## Calculated band gap and electron affinity: films that contain zinc

For 6 films that contain zinc, we calculated the band gap and electron affinity with PBEsol+D3(BJ), using Quantum ESPRESSO. The results are collected in the table. The structures used here come from an earlier relaxation with PBEsol, not with the method of the present calculations.

| crystal | crystal structure | film | band gap (eV) | electron affinity (eV) |
|---|---|---|---|---|
| KZnP(11-20) | – | 8 Å, K at the surface | 1.4 | 2.4 |
| ZnCdO2(11-20) | P3m1 | 10.1 Å | 0.7 | 5.1 |
| CsKZn2P2(11-20) | – | 8 Å, Cs at the surface | 1.3 | 1.8 |
| Zn2SeS(11-20) | P3m1 | 7.8 Å | 2.4 | 3.6 |
| ZnSe(110) | – | 8 Å, Se at the surface | 1.9 | 3.8 |
| Zn2TeSe(110) | – | 8 Å, Te at the surface | 1.6 | 3.4 |

For these crystals, knowing the electron affinity tells you little about the band gap.